Using VASP 6.6.1 with TPSS, we computed minimum direct gaps for 7 crystals of three elements. The values follow. Structures were relaxed beforehand with PBEsol. Only the mean atomic mass is not a calculated quantity, as it is set by the formula.

```
crystal,structure,mean atomic mass (u),minimum direct gap (eV)
Cd8Se3S5,P3m1,81.03,0.9
Cd3SeS2,Cm,80.05,1.1
ZrHfS4,Pc,66.33,1.4
CsClO3,P2_1/m,43.27,5.8
ScGaN2,C2/m,35.67,1.4
Mg2Zn3O5,I-4m2,32.47,1.4
Si4SnC5,P3m1,29.11,2.5
```

The minimum direct gap spans from 0.9 eV for Cd8Se3S5 to 5.8 eV for CsClO3. Crystals whose mean atomic mass is higher tend to have a smaller minimum direct gap. Compared with Mg2Zn3O5, CsClO3 has a higher mean atomic mass (43.27 u, 32.47 u) and still a larger minimum direct gap (5.8 eV, 1.4 eV).